For 15 crystals of space group P3m1, formation energy and mean nearest-neighbour distance were calculated with r2SCAN+D3(BJ) using VASP 6.6.1. The results are tabulated below. Unlike the other columns, the mean atomic mass comes from the formula alone.

\begin{tabular}{lrrr}
\hline
crystal & formation energy (eV/atom) & mean nearest-neighbour distance (Å) & mean atomic mass (u) \\
\hline
Si5Ge4C3 & 0.744 & 2.0896 & 38.91 \\
SnSbBr & -0.208 & 2.9426 & 106.79 \\
TiW3SeS7 & -1.030 & 2.4193 & 75.23 \\
HfTaSnSe6 & -0.937 & 2.6527 & 105.78 \\
Pt5Te3Se6S & -0.406 & 2.5554 & 124.27 \\
AlB3As2N6 & -0.254 & 1.7555 & 24.44 \\
Hg2SnPbO5 & -0.818 & 2.2558 & 89.68 \\
SnBiBr & -0.182 & 3.0418 & 135.86 \\
In4Te2SeS & -0.542 & 2.7106 & 103.19 \\
Al3B5N8 & -0.678 & 1.6249 & 15.44 \\
SnAsBr & -0.317 & 2.7606 & 91.18 \\
TaNbSb2C4 & 0.598 & 2.0968 & 70.68 \\
Mg2ZnAs2 & -0.610 & 2.5919 & 52.77 \\
Zr3TeSe5 & -1.489 & 2.7119 & 88.46 \\
Ge3Sn & 0.059 & 2.5145 & 84.15 \\
\hline
\end{tabular}

A larger mean nearest-neighbour distance generally goes with a higher mean atomic mass in this set. SnAsBr departs from this. Its mean nearest-neighbour distance is larger than that of Pt5Te3Se6S (2.7606 Å against 2.5554 Å), yet its mean atomic mass is lower (91.18 u against 124.27 u). Calculations of this kind do not show whether all of these crystals can be made, and some exist only on paper.